## Formation energy, volume per atom and band gap of crystals that contain magnesium from calculation

Calculations with r2SCAN in VASP provided the formation energy, volume per atom and band gap of the 14 crystals that contain magnesium listed here.

| crystal | formation energy (eV/atom) | volume per atom (Å³) | band gap (eV) |
|---|---|---|---|
| La2MgGeO6 (R-3) | −3.18 | 11.72 | 4.924 |
| Mg4TiSnO8 (F-43m) | −2.87 | 10.87 | 3.720 |
| Mg4SiSnO8 (P3m1) | −2.68 | 11.21 | 3.687 |
| MgZnO2 (C2/m) | −2.30 | 9.51 | 2.932 |
| Mg4Te3Se (P-4m2) | −1.15 | 31.67 | 2.784 |
| MgHgO2 (R-3m) | −1.70 | 13.36 | 2.274 |
| Mg2ZnAs2 (P3m1) | −0.61 | 19.96 | 0.952 |
| Mg5Cd6HgTe6S6 (P31m) | −0.83 | 29.34 | 0.875 |
| CsMg4AsN2 (P4/mmm) | −0.57 | 20.04 | 0.855 |
| MgZnCd2Hg2Te6 (C2) | −0.51 | 33.89 | 0.840 |
| MgMn6Ge5Sn (P-6m2) | −0.10 | 15.01 | 0.000 |
| Mg2Cu2SnSb (P-4m2) | −0.27 | 19.59 | 0.000 |
| MgAlAg2 (Heusler) | −0.17 | 16.81 | 0.000 |
| Mg2ZnCuO4 (P4/mmm) | −2.08 | 9.37 | 0.000 |

In general, the band gap is smaller where the formation energy is higher. Mg2ZnAs2 and Mg2ZnCuO4 run against this tendency. The formation energy is −0.61 eV/atom for Mg2ZnAs2 and −2.08 eV/atom for Mg2ZnCuO4, but the band gap of Mg2ZnAs2, 0.952 eV, is larger than that of Mg2ZnCuO4, 0.000 eV. A mean band gap of 2.923 eV is found for the 6 crystals that contain oxygen, against 0.788 eV for the remaining ones.